**Crystals that contain niobium: maximum atomic spin moment, formation energy and volume per atom**

For 18 crystals that contain niobium, the maximum atomic spin moment, formation energy and volume per atom were calculated with PBE using VASP, and the results are given below. Mean atomic masses come from the formulas, not from the calculations.

<table>
<tr><th>crystal</th><th>mean atomic mass (u)</th><th>max. spin moment of an atom (μB)</th><th>formation energy (eV/atom)</th><th>volume per atom (Å³)</th></tr>
<tr><td>Nb4CoSi (P4/mcc)</td><td>76</td><td>0.00</td><td>−0.359</td><td>16.2</td></tr>
<tr><td>Nb4V2ZnIr6 (R-3m)</td><td>130</td><td>0.00</td><td>−0.382</td><td>15.8</td></tr>
<tr><td>HfNb2Ga6Fe3 (Immm)</td><td>79</td><td>1.72</td><td>−0.316</td><td>15.1</td></tr>
<tr><td>Nb3Mn3Al2 (R3m)</td><td>62</td><td>2.08</td><td>−0.139</td><td>14.8</td></tr>
<tr><td>Nb3Ni2Si (Fd-3m)</td><td>71</td><td>0.00</td><td>−0.400</td><td>14.7</td></tr>
<tr><td>NbVMo2O10 (P4mm)</td><td>35</td><td>0.55</td><td>−2.227</td><td>14.6</td></tr>
<tr><td>Nb2Cr4Ge5 (Ibam)</td><td>69</td><td>1.91</td><td>−0.156</td><td>14.4</td></tr>
<tr><td>Ti3NbFe2B (Fd-3m)</td><td>51</td><td>0.01</td><td>−0.182</td><td>13.9</td></tr>
<tr><td>Nb3Fe3Si5Ge (Immm)</td><td>55</td><td>0.00</td><td>−0.543</td><td>13.5</td></tr>
<tr><td>Nb2Co3Ge (P6_3/mmc)</td><td>73</td><td>0.00</td><td>−0.311</td><td>13.3</td></tr>
<tr><td>Nb2V2Ni2C (I-4m2)</td><td>60</td><td>0.00</td><td>−0.331</td><td>13.0</td></tr>
<tr><td>Nb2Co3Si (P6_3/mmc)</td><td>65</td><td>0.00</td><td>−0.455</td><td>12.9</td></tr>
<tr><td>HfTi2NbO8 (C222)</td><td>41</td><td>0.28</td><td>−3.052</td><td>12.8</td></tr>
<tr><td>Nb6Fe16Si7 (Fm-3m)</td><td>57</td><td>0.00</td><td>−0.441</td><td>12.2</td></tr>
<tr><td>HfTiTaNbO8 (Cmm2)</td><td>52</td><td>0.74</td><td>−2.925</td><td>12.0</td></tr>
<tr><td>TiNbO4 (Cmmm)</td><td>34</td><td>0.25</td><td>−2.810</td><td>11.4</td></tr>
<tr><td>Nb7Mn6B6C2 (P6/m)</td><td>51</td><td>0.00</td><td>−0.454</td><td>10.8</td></tr>
<tr><td>NbV6Ru6B8 (P6/m)</td><td>52</td><td>0.00</td><td>−0.591</td><td>10.6</td></tr>
</table>

A higher mean atomic mass is, as a rule, accompanied by a larger volume per atom. The tendency does not hold for Nb6Fe16Si7 and NbVMo2O10. Although the mean atomic mass of Nb6Fe16Si7, 57 u, is higher than that of NbVMo2O10, 35 u, its volume per atom of 12.2 Å³ is smaller than the 14.6 Å³ of NbVMo2O10. The mean volume per atom is 11.8 Å³ for the 3 crystals that contain boron and 13.8 Å³ for the others. Volumes from PBE are usually a little larger than measured ones, so the densities are slightly too low. Whether each of these crystals can be made is not shown by such calculations. Some exist only on paper.